**Maximum shift of a host atom, defect formation energy and outward shift of the neighbours for point defects in crystals that contain phosphorus**

The table holds calculated maximum shift of a host atom, defect formation energy and outward shift of the neighbours. It covers 16 point defects in crystals that contain phosphorus. The method is MACE-MPA-0, and the program is MACE.

<table>
<tr><th>crystal</th><th>crystal structure</th><th>defect</th><th>max. shift of a host atom (Å)</th><th>defect formation energy (eV)</th><th>mean outward shift of neighbours (Å)</th></tr>
<tr><td>MoP</td><td>P6_3/mmc</td><td>P-on-Mo antisite (site 2 of 2), cell of 32 atoms</td><td>0.050</td><td>4.8</td><td>−0.032</td></tr>
<tr><td>Ca3PCl3</td><td>Pm-3m</td><td>Cl vacancy, cell of 27 atoms</td><td>0.118</td><td>4.3</td><td>0.118</td></tr>
<tr><td>Al3GaP4</td><td>P-43m</td><td>Ga vacancy, cell of 31 atoms</td><td>0.121</td><td>3.1</td><td>−0.121</td></tr>
<tr><td>AlGa5P6</td><td>Pm</td><td>Ga vacancy (site 5 of 5), cell of 23 atoms</td><td>0.170</td><td>2.8</td><td>−0.157</td></tr>
<tr><td>B12AsP</td><td>R3m</td><td>B vacancy (site 3 of 4), cell of 55 atoms</td><td>0.196</td><td>2.5</td><td>0.043</td></tr>
<tr><td>Al6GaBP8</td><td>F-43m</td><td>B-on-P antisite (next to 3 Al and 1 Ga), cell of 32 atoms</td><td>0.231</td><td>2.5</td><td>−0.216</td></tr>
<tr><td>Al2Ga2AsP3</td><td>Pmm2</td><td>Al-on-P antisite (site 1 of 2), cell of 32 atoms</td><td>0.119</td><td>2.5</td><td>0.107</td></tr>
<tr><td>Al2InAsP2</td><td>Imm2</td><td>In vacancy, cell of 29 atoms</td><td>0.557</td><td>2.4</td><td>−0.305</td></tr>
<tr><td>In4AsP3</td><td>I-42m</td><td>As vacancy, cell of 31 atoms</td><td>0.395</td><td>2.1</td><td>−0.386</td></tr>
<tr><td>Ga2SbP</td><td>R3m</td><td>Ga vacancy (next to 3 P and 1 Sb), cell of 31 atoms</td><td>2.198</td><td>1.8</td><td>−0.506</td></tr>
<tr><td>AlGa3B2P6</td><td>Pm</td><td>P-on-Ga antisite (site 2 of 3), cell of 24 atoms</td><td>0.124</td><td>1.3</td><td>−0.038</td></tr>
<tr><td>Al4SbAs2P</td><td>R3m</td><td>As-on-Al antisite (next to 1 As and 3 Sb), cell of 32 atoms</td><td>0.110</td><td>1.2</td><td>0.073</td></tr>
<tr><td>SnPS3</td><td>Pc</td><td>S vacancy (site 1 of 6), cell of 39 atoms</td><td>1.051</td><td>1.0</td><td>−0.170</td></tr>
<tr><td>GaIn2P3</td><td>P3m1</td><td>In-on-Ga antisite (site 2 of 2), cell of 36 atoms</td><td>0.131</td><td>0.2</td><td>0.128</td></tr>
<tr><td>In3SbP2</td><td>P3m1</td><td>P-on-Sb antisite, cell of 24 atoms</td><td>0.213</td><td>−0.4</td><td>−0.193</td></tr>
<tr><td>AlIn4As4P</td><td>Cm</td><td>Al-on-In antisite (site 4 of 4), cell of 30 atoms</td><td>0.156</td><td>−0.4</td><td>−0.150</td></tr>
</table>

Where the outward shift of the neighbours is larger, the maximum shift of a host atom is usually smaller. Compare the In-on-Ga antisite in GaIn2P3 with the P-on-Mo antisite in MoP. The outward shift of the neighbours of the In-on-Ga antisite in GaIn2P3, 0.128 Å, is larger than the −0.032 Å of the P-on-Mo antisite in MoP. The maximum shift of a host atom of the In-on-Ga antisite in GaIn2P3, 0.131 Å, is larger than the 0.050 Å of the P-on-Mo antisite in MoP. This goes against the tendency. The outward shift of the neighbours ranges from −0.506 Å for the Ga vacancy in Ga2SbP to 0.128 Å for the In-on-Ga antisite in GaIn2P3.

All defects are neutral. Their energies refer to atoms exchanged with the pure elements.